This table holds the electron affinity, ionisation energy and band gap of 13 films with (11-20) faces, calculated with PBE0@PBE in GPAW 26.7.0. Before these calculations I had relaxed all crystal structures with PBE.

```
crystal,crystal structure,film,electron affinity (eV),ionisation energy (eV),band gap (eV)
AlN(11-20),wurtzite,7.8 Å,2.31,6.9,4.633
GaP(11-20),R-3m,3.9 Å,3.72,5.8,2.060
Al2SbAs(11-20),R3m,8.5 Å,3.60,5.7,2.140
AlH3(11-20),R-3c,9.0 Å,3.94,7.7,3.727
AlAs(11-20),wurtzite,8.1 Å,3.21,6.3,3.056
CaCd2As2(11-20),P-3m1,6.7 Å,3.71,5.1,1.341
BeCdTeSe(11-20),P3m1,8.3 Å,3.24,6.5,3.270
BaMg2P2(11-20),P-3m1,13.2 Å,2.10,4.9,2.773
CdS(11-20),wurtzite,8.4 Å,3.75,7.2,3.421
ZnSiN2(11-20),R3m,4.6 Å,3.94,7.0,3.020
Cs2O(11-20),R-3m,10.7 Å,1.08,3.6,2.514
CdPbSeS(11-20),R3m,4.2 Å,2.83,6.2,3.408
ZnCdSe2(11-20),P3m1,8.4 Å,3.62,6.9,3.237
```

Sorting by ionisation energy roughly sorts by band gap too, since higher ionisation energies tend to come with larger band gaps. ZnSiN2(11-20) and CdPbSeS(11-20) go against this. ZnSiN2(11-20) has the higher ionisation energy of the two, 7.0 eV compared with 6.2 eV, but its band gap, 3.020 eV, is smaller than the 3.408 eV of CdPbSeS(11-20). Similar ionisation energy does not mean similar band gap here: AlN(11-20) (6.9 eV, 4.633 eV) and ZnSiN2(11-20) (7.0 eV, 3.020 eV).